We list 13 films with (11-20) faces in the table below. Each row shows the ionisation energy, surface energy and band gap of one crystal. These values were computed with PBEsol in VASP.

| crystal | crystal structure | film | ionisation energy (eV) | surface energy (J/m²) | band gap (eV) |
|---|---|---|---|---|---|
| ZnHgSe2(11-20) | R3m | 4.1 Å | 5.611 | 0.208 | 1.659 |
| CdTe(11-20) | wurtzite | 9.2 Å | 5.421 | 0.235 | 1.662 |
| Zn3Hg2S5(11-20) | R3m | 3.9 Å | 5.889 | 0.257 | 2.042 |
| BaPbH6(11-20) | R-3m | 3.6 Å | 4.427 | 0.297 | 0.862 |
| Zn3Cd2Se2S3(11-20) | R3m | 6.0 Å | 5.974 | 0.419 | 2.097 |
| In5As3P2(11-20) | R3m | 4.2 Å | 5.219 | 0.485 | 1.585 |
| MgS2(11-20) | R-3m | 3.9 Å | 5.625 | 0.529 | 1.716 |
| SrCd2SbP(11-20) | P3m1 | 4.5 Å | 4.416 | 0.548 | 1.096 |
| Ga4InAs2P3(11-20) | R3m | 4.0 Å | 5.408 | 0.580 | 1.655 |
| GaIn2AsP2(11-20) | P3m1 | 8.2 Å | 5.136 | 0.583 | 1.154 |
| BaNiO3(11-20) | P6_3mc | 11.2 Å | 4.755 | 0.884 | 0.617 |
| Ga2CS(11-20) | R3m | 8.8 Å | 4.997 | 1.103 | 0.741 |
| HfSiC2(11-20) | P6_3mc | 6.7 Å | 3.876 | 1.736 | 1.030 |

Where the ionisation energy is higher, the band gap is usually larger too. Compare BaNiO3(11-20) with HfSiC2(11-20). The ionisation energy is higher for BaNiO3(11-20) (4.755 eV against 3.876 eV). The band gap is smaller for BaNiO3(11-20) (0.617 eV against 1.030 eV). This runs against the tendency. Zn3Cd2Se2S3(11-20) has the highest ionisation energy in the table, at 5.974 eV. HfSiC2(11-20) has the lowest, at 3.876 eV. Of the crystals in the table, 3 contain zinc. For these, the ionisation energy averages 5.825 eV. For the rest, it averages 4.928 eV.